**Computed density of states near the Fermi level and work function of films with (001) faces**

This page collects 6 films with (001) faces together with their density of states near the Fermi level and work function, which we calculated with revPBE+D3(BJ) using CP2K. These calculations start from structures that had already been relaxed with PBEsol.

```
crystal,crystal structure,film,DOS within 0.2 eV of the Fermi level (states/eV per atom),work function (eV)
RbNaTl2(001),–,"8 Å, Rb at the surface",0.695,1.81
CaSi(001),Cmcm,3.9 Å,1.185,2.62
NaTl(001),–,"8 Å, Na at the surface",0.648,2.92
NaMgTl2(001),–,"8 Å, Mg at the surface",0.668,3.59
NaTl2Ag(001),–,"8 Å, Ag at the surface",0.683,3.68
CaBi2(001),Cmcm,11.3 Å,0.598,3.69
```

As a rule of thumb for this table, a higher density of states near the Fermi level goes along with a smaller work function, though not in every case. NaTl2Ag(001) and NaTl(001) break the pattern: NaTl2Ag(001) has the higher density of states near the Fermi level of the two (0.683 states/eV per atom versus 0.648 states/eV per atom), and still its work function (3.68 eV) is larger than that of NaTl(001) (2.92 eV). Although the density of states near the Fermi level of RbNaTl2(001) (0.695 states/eV per atom) is almost equal to that of NaTl2Ag(001) (0.683 states/eV per atom), the two crystals differ markedly in work function: 1.81 eV against 3.68 eV. Looking at the work function, the values span from 1.81 eV for RbNaTl2(001) to 3.69 eV for CaBi2(001).